Beryllium-doped crystals, gap between filled and empty levels, change in volume per atom, substitution energy and distance to the site's neighbours

The 7 beryllium-doped crystals in the table are listed with their gap between filled and empty levels, change in volume per atom, substitution energy and distance to the site's neighbours. These were obtained from calculations with HSE06 in the unnamed plane-wave code.

| crystal | crystal structure | defect | gap between filled and empty levels (eV) | change in volume (%) | substitution energy (eV) | mean distance to neighbours (Å) |
|---|---|---|---|---|---|---|
| SiO2 | P3_221 | Be-doped, cell of 27 atoms | 2.246 | 2.6 | 6.924 | 1.5839 |
| LiO | P6_3/mmc | Be-doped, cell of 32 atoms | 2.466 | 1.9 | -1.065 | 1.8834 |
| MgO2 | Pa-3 | Be-doped, cell of 48 atoms | 6.523 | -2.2 | 1.670 | 1.9086 |
| SnS | Pnma | Be-doped, cell of 32 atoms | 1.424 | 0.0 | -0.556 | 2.0325 |
| ZnS | P6_3mc | Be-doped, cell of 32 atoms | 3.449 | -1.9 | -0.162 | 2.1715 |
| Mg2CdSeS2 | Cmc2_1 | Be-doped, cell of 36 atoms | 3.351 | -2.4 | 1.273 | 2.2061 |
| ZnTe | zinc blende | Be-doped, cell of 32 atoms | 2.280 | -1.6 | 0.364 | 2.4811 |

- Highest value of gap between filled and empty levels: Be-doped MgO2, 6.523 eV. Lowest value: Be-doped SnS, 1.424 eV.
- The gap between filled and empty levels tends to fall as the change in volume per atom rises.
- Be-doped SiO2 and Be-doped SnS run against this tendency. Be-doped SiO2 has the larger change in volume per atom, 2.6 % against 0.0 %, but its gap between filled and empty levels, 2.246 eV, is larger than the 1.424 eV of Be-doped SnS.